Grüneisen parameter and Debye temperature in a set of crystals that contain sulfur

Here we have 16 crystals that contain sulfur, and for each of them the Grüneisen parameter and Debye temperature as calculated with PBEsol. The calculations were run in VASP.

```json
[
  {"crystal": "Y3ScS4", "structure": "Pm-3m", "Grüneisen parameter at 300 K": 1.9, "elastic Debye temperature (K)": 399},
  {"crystal": "Ca4Se3S", "structure": "Pm-3m", "Grüneisen parameter at 300 K": 1.5, "elastic Debye temperature (K)": 358},
  {"crystal": "Na3ScIn2S6", "structure": "C2/m", "Grüneisen parameter at 300 K": 1.4, "elastic Debye temperature (K)": 352},
  {"crystal": "CuAsS", "structure": "Pnma", "Grüneisen parameter at 300 K": 1.0, "elastic Debye temperature (K)": 314},
  {"crystal": "Zn3HgS4", "structure": "P-43m", "Grüneisen parameter at 300 K": 0.8, "elastic Debye temperature (K)": 278},
  {"crystal": "La4TeS3", "structure": "Pm-3m", "Grüneisen parameter at 300 K": 1.8, "elastic Debye temperature (K)": 277},
  {"crystal": "ReTeS", "structure": "F-43m", "Grüneisen parameter at 300 K": 0.9, "elastic Debye temperature (K)": 270},
  {"crystal": "CsLaS2", "structure": "R-3m", "Grüneisen parameter at 300 K": 1.3, "elastic Debye temperature (K)": 234},
  {"crystal": "ZnHgS2", "structure": "R3m", "Grüneisen parameter at 300 K": 0.6, "elastic Debye temperature (K)": 227},
  {"crystal": "SnPb2Se2S", "structure": "I4mm", "Grüneisen parameter at 300 K": 2.2, "elastic Debye temperature (K)": 222},
  {"crystal": "Cd4SeS3", "structure": "Cm", "Grüneisen parameter at 300 K": 0.3, "elastic Debye temperature (K)": 205},
  {"crystal": "Cd2HgS3", "structure": "P3m1", "Grüneisen parameter at 300 K": 0.3, "elastic Debye temperature (K)": 197},
  {"crystal": "Cd2SeS", "structure": "Cm", "Grüneisen parameter at 300 K": 0.3, "elastic Debye temperature (K)": 195},
  {"crystal": "CdHgS2", "structure": "Cm", "Grüneisen parameter at 300 K": 0.3, "elastic Debye temperature (K)": 186},
  {"crystal": "Cd2TeS", "structure": "R3m", "Grüneisen parameter at 300 K": 0.6, "elastic Debye temperature (K)": 181},
  {"crystal": "Cd2TeS", "structure": "P3m1", "Grüneisen parameter at 300 K": 0.5, "elastic Debye temperature (K)": 174}
]
```

No crystal in the table exceeds Y3ScS4 in Debye temperature, which reaches 399 K there, and none falls below Cd2TeS (P3m1), at 174 K. There is a tendency here: where the Grüneisen parameter is larger, the Debye temperature is mostly higher as well.

The tendency does not always hold. For SnPb2Se2S the Grüneisen parameter is 2.2, for CuAsS it is 1.0. The Debye temperature of SnPb2Se2S is 222 K, which is lower than the 314 K of CuAsS. Another case runs against the tendency. Cd2TeS (R3m) has a larger Grüneisen parameter than Cd4SeS3, 0.6 compared with 0.3, but its Debye temperature of 181 K is lower than the 205 K found for Cd4SeS3. Among the crystals, 6 contain cadmium. Their mean Debye temperature is 190 K, whereas that of the others is 293 K.